## Bulk modulus and Debye temperature for a set of crystals of space group I-4m2 that contain arsenic

The values of bulk modulus and Debye temperature below were calculated, not measured. They cover 10 crystals of space group I-4m2 that contain arsenic and were obtained with PBE in Quantum ESPRESSO.

\begin{tabular}{lrr}
\hline
crystal & bulk modulus (GPa) & elastic Debye temperature (K) \\
\hline
In3As2P & 51.7 & 248.8 \\
AlIn2As2P & 58.6 & 292.5 \\
AlGa2SbAs2 & 58.3 & 307.0 \\
Al2GaSbAs2 & 57.9 & 322.9 \\
AlGa2As3 & 63.6 & 341.8 \\
AlGa2As2P & 68.0 & 373.3 \\
Al2GaAs2P & 69.9 & 395.4 \\
LaScAs2O8 & 109.2 & 400.7 \\
Al3As2P & 72.2 & 424.4 \\
Al3As2N & 89.9 & 453.1 \\
\hline
\end{tabular}

The bulk modulus ranges from 51.7 GPa for In3As2P to 109.2 GPa for LaScAs2O8. Where the bulk modulus is higher, the Debye temperature is usually higher too. AlIn2As2P and Al2GaSbAs2 go against the tendency. The bulk modulus is higher for AlIn2As2P, at 58.6 GPa against 57.9 GPa. Its Debye temperature is still lower, at 292.5 K against 322.9 K.